Calculated values of the work function and density of states near the Fermi level are presented for 6 films with (111) faces. The calculations were carried out with PySCF 2.15.1 at the LDA level. The crystal structures had previously been relaxed with PBEsol.

<table>
<tr><th>crystal</th><th>crystal structure</th><th>film</th><th>work function (eV)</th><th>DOS within 0.2 eV of the Fermi level (states/eV per atom)</th></tr>
<tr><td>Li3As(111)</td><td>Cu3Au type</td><td>6.8 Å</td><td>4.0</td><td>0.4</td></tr>
<tr><td>Ta(111)</td><td>–</td><td>13 Å, Ta at the surface</td><td>4.3</td><td>1.2</td></tr>
<tr><td>Fe3Ge(111)</td><td>Cu3Au type</td><td>8.3 Å</td><td>5.0</td><td>0.7</td></tr>
<tr><td>Ta6Au(111)</td><td>–</td><td>13 Å, Au at the surface</td><td>5.0</td><td>1.2</td></tr>
<tr><td>Ni(111)</td><td>fcc</td><td>8.0 Å</td><td>5.3</td><td>1.8</td></tr>
<tr><td>Pt(111)</td><td>fcc</td><td>9.0 Å</td><td>6.1</td><td>1.8</td></tr>
</table>

The largest work function in the table belongs to Pt(111) (6.1 eV), and the smallest to Li3As(111) (4.0 eV). A higher density of states near the Fermi level is, for the most part, accompanied by a larger work function. One exception is Ta(111) relative to Fe3Ge(111). The density of states near the Fermi level is 1.2 states/eV per atom for Ta(111) and 0.7 states/eV per atom for Fe3Ge(111), but the work function of Ta(111), 4.3 eV, is smaller than the 5.0 eV of Fe3Ge(111).